# Computed maximum shift of a host atom and density of states near the Fermi level of nitrogen vacancies

The following table covers 18 nitrogen vacancies and gives their maximum shift of a host atom and density of states near the Fermi level as calculated with PBEsol in Quantum ESPRESSO 7.5.

| crystal | crystal structure | defect | max. shift of a host atom (Å) | DOS within 0.4 eV of the Fermi level (states/eV per atom) |
|---|---|---|---|---|
| TiTaNb2N4 | P3m1 | N vacancy (next to 3 Nb and 3 Ta), cell of 31 atoms | 0.017 | 0.374 |
| ZrN | rock salt | N vacancy, cell of 31 atoms | 0.050 | 0.350 |
| Zr6CN5 | P2/m | N vacancy (site 3 of 3), cell of 23 atoms | 0.057 | 0.306 |
| Hf2CN | R-3m | N vacancy, cell of 27 atoms | 0.060 | 0.217 |
| Zr3Hf2N5 | C2/m | N vacancy (site 3 of 3), cell of 29 atoms | 0.063 | 0.336 |
| Hf4N3 | R3m | N vacancy (site 1 of 3), cell of 27 atoms | 0.064 | 0.447 |
| TiWN2 | P-3m1 | N vacancy, cell of 35 atoms | 0.064 | 0.357 |
| HfTi2N3 | P-3m1 | N vacancy (next to 3 Hf and 3 Ti), cell of 23 atoms | 0.068 | 0.401 |
| ScN | rock salt | N vacancy, cell of 31 atoms | 0.073 | 0.147 |
| Zr2HfN3 | I4/mmm | N vacancy (next to 1 Hf and 5 Zr), cell of 29 atoms | 0.082 | 0.331 |
| Ta2NbN3 | P-6 | N vacancy, cell of 35 atoms | 0.095 | 0.199 |
| ZrNb3C2N2 | P3m1 | N vacancy (next to 6 Nb), cell of 31 atoms | 0.101 | 0.369 |
| Hf2NbN3 | Immm | N vacancy (site 2 of 2), cell of 29 atoms | 0.102 | 0.363 |
| Ti5C2N3 | C2/m | N vacancy (site 2 of 2), cell of 29 atoms | 0.105 | 0.317 |
| Zr3Ti5N4 | Amm2 | N vacancy (next to 4 Ti and 2 Zr), cell of 23 atoms | 0.124 | 0.640 |
| ZrHfCN | P3m1 | N vacancy, cell of 35 atoms | 0.127 | 0.306 |
| TaWMo2N4 | P3m1 | N vacancy (next to 1 Mo and 3 Ta), cell of 31 atoms | 0.208 | 0.606 |
| In2PN | P3m1 | N vacancy, cell of 35 atoms | 0.694 | 0.172 |

Across the table, the density of states near the Fermi level and the maximum shift of a host atom vary without a clear connection. The N vacancy in In2PN tops the table in maximum shift of a host atom with 0.694 Å. The N vacancy in TiTaNb2N4 sits at the bottom with 0.017 Å.